Using SIESTA 5.4.2 at the WC level, we computed the maximum zone-centre phonon frequency without LO shift and mean nearest-neighbour distance of 11 crystals that contain titanium. The table collects these results.

```
crystal   structure  max. phonon at Γ, no LO shift (cm⁻¹)  mean nearest-neighbour distance (Å)
TiH        P4_2/mmc                                1463.3                                1.850
TiTaCN       P4/mmm                                 626.9                                2.167
Ti2SnC     P6_3/mmc                                 626.2                                2.333
PbTiO3         P4mm                                 591.5                                2.031
Li3Ti    Cu3Au type                                 402.1                                2.916
TiSi           Cmmm                                 363.9                                2.622
Ti3Cu         Pm-3n                                 304.4                                2.541
TiCu3         Fm-3m                                 279.8                                2.523
BaTiSe3        P4mm                                 259.9                                2.657
TiIn         P4/mmm                                 238.9                                2.972
TiPd3    Cu3Au type                                 228.4                                2.737
```

Crystals with a higher maximum zone-centre phonon frequency without LO shift mostly have a smaller mean nearest-neighbour distance, although this is a tendency rather than a strict rule. Compare Li3Ti with TiCu3. Although Li3Ti has the higher maximum zone-centre phonon frequency without LO shift of the two (402.1 cm⁻¹ against 279.8 cm⁻¹), its mean nearest-neighbour distance of 2.916 Å is larger than the 2.523 Å of TiCu3.